## Values of minimum direct gap, elastic constant C11 and minimum optical phonon frequency for crystals of three elements

The table lists minimum direct gap, elastic constant C11 and minimum optical phonon frequency for 13 crystals of three elements. All values were calculated with PBEsol in SIESTA 5.4.2.

| crystal | structure | minimum direct gap (eV) | C11 (GPa) | min. optical phonon at Γ (cm⁻¹) |
|---|---|---|---|---|
| Mg3Hg2Te5 | I-4m2 | 0.849 | 58.22 | 18 |
| NbAu3Se4 | P-43m | 1.076 | 66.27 | 27 |
| Zn4TeS3 | P3m1 | 0.289 | 104.85 | 38 |
| KSnP | P6_3mc | 0.827 | 67.85 | 42 |
| ZnCdCl4 | I-4 | 3.510 | 11.06 | 50 |
| RbLuTe2 | R-3m | 1.981 | 59.76 | 66 |
| Na3PSe4 | I-43m | 0.971 | 41.68 | 66 |
| Li4BrCl3 | R-3m | 5.136 | 64.28 | 70 |
| Mg2TeSe | R-3m | 1.331 | 100.38 | 75 |
| YHF2 | P4/mmm | 3.926 | 212.73 | 77 |
| KZnF3 | cubic perovskite | 5.591 | 136.97 | 130 |
| Li3PO4 | I-42m | 6.369 | 110.60 | 222 |
| TiNiSi | half-Heusler | 1.323 | 304.82 | 312 |

The elastic constant C11 and the minimum optical phonon frequency tend to go together. A higher elastic constant C11 usually comes with a higher minimum optical phonon frequency. Not every pair fits. For NbAu3Se4 the elastic constant C11 is 66.27 GPa, for Na3PSe4 it is 41.68 GPa, so NbAu3Se4 has the higher elastic constant C11. Its minimum optical phonon frequency, 27 cm⁻¹, is still lower than that of Na3PSe4, 66 cm⁻¹.